We calculated the change in volume per atom and distance to the site's neighbours of 10 point defects in crystals that contain aluminium with r2SCAN+D4, using the unnamed plane-wave code, and collect the results here.

| crystal | crystal structure | defect | change in volume (%) | mean distance to neighbours (Å) |
|---|---|---|---|---|
| AlGaCu2S4 | I-42m | Br-doped, cell of 32 atoms | 3.00 | 2.6678 |
| LiAl | Fd-3m | In-doped, cell of 32 atoms | 2.65 | 2.8136 |
| LiAlO2 | P4_12_12 | 6.25% Mg | 1.61 | 1.9887 |
| Al2GaInN4 | Cm | C-doped, cell of 32 atoms | 0.98 | 2.0085 |
| AlGaAsN | Pmm2 | 25% C | 0.92 | 1.9842 |
| Al4Ga2As3P3 | P3m1 | Hg-doped, cell of 48 atoms | 0.76 | 2.5219 |
| AlAgSeS | R3m | 14.3% Zn, +3% biaxial strain in the (0001) plane | 0.01 | 2.2186 |
| AlGa2SbAs2 | P3m1 | 12.5% Zn | −0.67 | 2.5216 |
| AlGa3PN3 | Cm | 8.33% Zn | −0.81 | 2.1074 |
| Al4SbAs2P | P-42m | N-doped, cell of 64 atoms | −1.97 | 2.0168 |

In this table, In-doped LiAl has the largest distance to the site's neighbours, at 2.8136 Å, and AlGaAsN with 25% C the smallest, at 1.9842 Å. Sorting the crystals by distance to the site's neighbours does not put them in any recognizable order of change in volume per atom. A similar distance to the site's neighbours does not mean a similar change in volume per atom. For C-doped Al2GaInN4 and N-doped Al4SbAs2P the distance to the site's neighbours is 2.0085 Å and 2.0168 Å, but the change in volume per atom is 0.98 % and −1.97 %.